## Density and mean nearest-neighbour distance of crystals that contain phosphorus

Below are the calculated density and mean nearest-neighbour distance of 17 crystals that contain phosphorus. The calculations used PBE as implemented in CP2K 2026.2. The mean atomic mass is not a result of the calculations, but follows directly from the chemical formula.

| crystal | density (g/cm³) | mean atomic mass (u) | mean nearest-neighbour distance (Å) |
|---|---|---|---|
| GeSb2P2I2 (R3m) | 5.35 | 90 | 2.85 |
| InAgPCl (P-6m2) | 4.49 | 72 | 2.71 |
| In5Sb2As2P (Imm2) | 5.21 | 100 | 2.69 |
| In12BiSb2As3P6 (P1) | 5.14 | 93 | 2.64 |
| In5As2P3 (R3m) | 4.86 | 82 | 2.61 |
| Ga3Sb2P (I-4m2) | 4.97 | 81 | 2.57 |
| GaIn3AsP3 (R3m) | 4.65 | 73 | 2.53 |
| Ga2In2SbP3 (R3m) | 4.64 | 73 | 2.48 |
| GaIn3P4 (P-43m) | 4.44 | 67 | 2.48 |
| CsTi2PC (P4mm) | 3.59 | 54 | 2.41 |
| AlGa2P3 (Cc) | 3.42 | 43 | 2.38 |
| Ga6Sb2P3N (P3m1) | 4.75 | 64 | 2.36 |
| GaMo4P2C (P-3m1) | 7.68 | 66 | 2.34 |
| Zn4Si3GeP8 (P-4) | 3.51 | 42 | 2.31 |
| TaW3Mo2B2P2 (Pm) | 12.61 | 101 | 2.26 |
| AlGa3P2N2 (P3m1) | 4.25 | 41 | 2.09 |
| B6AsP2N3 (P31m) | 3.67 | 20 | 1.71 |

Of all the entries, TaW3Mo2B2P2 reaches the highest density and AlGa2P3 the lowest, with 12.61 g/cm³ and 3.42 g/cm³ respectively. On the whole, density and mean atomic mass rise together in this table: where the density is higher, the mean atomic mass is mostly higher too. The tendency does not hold for GaMo4P2C and In5As2P3. Although the density of GaMo4P2C is higher (7.68 g/cm³ compared with 4.86 g/cm³), its mean atomic mass of 66 u is lower than the 82 u of In5As2P3. The lower density of In5As2P3 compared with GaMo4P2C comes entirely from the space its atoms occupy. Its volume per atom is 27.9 Å³, while that of GaMo4P2C is 14.3 Å³, and this difference is large enough to offset the heavier atoms of In5As2P3. Here, too, the tendency does not hold. For Ga6Sb2P3N, the density is higher than for InAgPCl (4.75 g/cm³ and 4.49 g/cm³), whereas the mean atomic mass is lower (64 u and 72 u). InAgPCl is less dense than Ga6Sb2P3N even though its atoms are heavier on average. The reason is that the volume per atom of InAgPCl is 26.7 Å³, compared with 22.4 Å³ for Ga6Sb2P3N, and in the ratio that defines density this larger volume wins out.

The calculations describe the crystals as given, but they cannot show whether each one can be made, and some have so far existed only on paper.